This table gathers calculated bulk modulus, elastic constant C13 and formation energy for 12 crystals of space group P-6m2 that contain selenium. The calculations were done in UPET with PET-OMat-S+D3(BJ).

| crystal | bulk modulus (GPa) | C13 (GPa) | formation energy (eV/atom) |
|---|---|---|---|
| Sr3Se2S | 45.35 | 25.5 | -2.117 |
| Ca3Se2S | 54.64 | 29.1 | -2.104 |
| Ba3Se2S | 39.43 | 25.0 | -2.069 |
| La2Se2S | 50.20 | 11.9 | -1.808 |
| Al2SeS | 31.84 | 11.2 | -0.772 |
| GaInSeS | 29.67 | 11.4 | -0.550 |
| GaInSe2 | 29.65 | 10.8 | -0.506 |
| InSe | 29.15 | 14.4 | -0.490 |
| MoTeSe | 55.38 | 19.6 | -0.459 |
| In2TeSe | 25.93 | 13.9 | -0.371 |
| GaTlSeS | 28.73 | 13.5 | -0.353 |
| GaTlTeSe | 27.37 | 11.8 | -0.237 |

As a rule of thumb for this table, the bulk modulus is lower in crystals whose formation energy is higher. Not every pair fits. MoTeSe has a formation energy of -0.459 eV/atom and Ba3Se2S one of -2.069 eV/atom, so the formation energy of MoTeSe is higher, but the bulk modulus of MoTeSe is higher: 55.38 GPa, compared with 39.43 GPa for Ba3Se2S.